### Films that contain nickel with their calculated mean nearest-neighbour distance and work function

Below are 17 films that contain nickel with their mean nearest-neighbour distance and work function. The values come from PBE calculations run in SIESTA 5.4.2.

| crystal | crystal structure | film | mean nearest-neighbour distance (Å) | work function (eV) |
|---|---|---|---|---|
| NiS(11-20) | NiAs type | 6.8 Å | 2.25 | 4.92 |
| HfNi2Si2(100) | I4/mmm | 3.7 Å | 2.35 | 4.24 |
| Ni2SiGe(110) | Pmm2 | 6.9 Å | 2.36 | 4.52 |
| Ni4W(001) | I4/m | 3.6 Å | 2.41 | 4.41 |
| NiPdGe2(100) | Pmn2_1 | 8.8 Å | 2.42 | 4.37 |
| NiIrGe2(100) | Pmn2_1 | 3.6 Å | 2.44 | 4.64 |
| AlNi2Si(110) | – | 8 Å, Si at the surface | 2.45 | 4.80 |
| NiCu3(111) | Cu3Au type | 4.1 Å | 2.46 | 4.82 |
| Ti2NiPtSi4(010) | – | 13 Å, Ni at the surface | 2.46 | 4.36 |
| NiCu6(100) | C2/m | 8.4 Å | 2.49 | 4.36 |
| AlCoNi3Pt(100) | – | 13 Å, Al at the surface | 2.50 | 4.57 |
| NiIrRu2(110) | – | 8 Å, Ni at the surface | 2.54 | 4.55 |
| BaNiCuAs2(100) | I-4m2 | 8.4 Å | 2.56 | 3.69 |
| Ni3Sn2Sb2(001) | C2/m | 10.4 Å | 2.59 | 4.25 |
| Ni2AuSn(110) | Heusler | 4.4 Å | 2.62 | 4.48 |
| Ni2AgSn(100) | – | 7 Å, Ni at the surface | 2.69 | 4.26 |
| NiAu3(111) | Cu3Au type | 9.2 Å | 2.78 | 5.06 |

NiAu3(111) has the largest work function in the table, 5.06 eV. The smallest work function belongs to BaNiCuAs2(100), at 3.69 eV. Knowing the mean nearest-neighbour distance of a crystal here says little about its work function.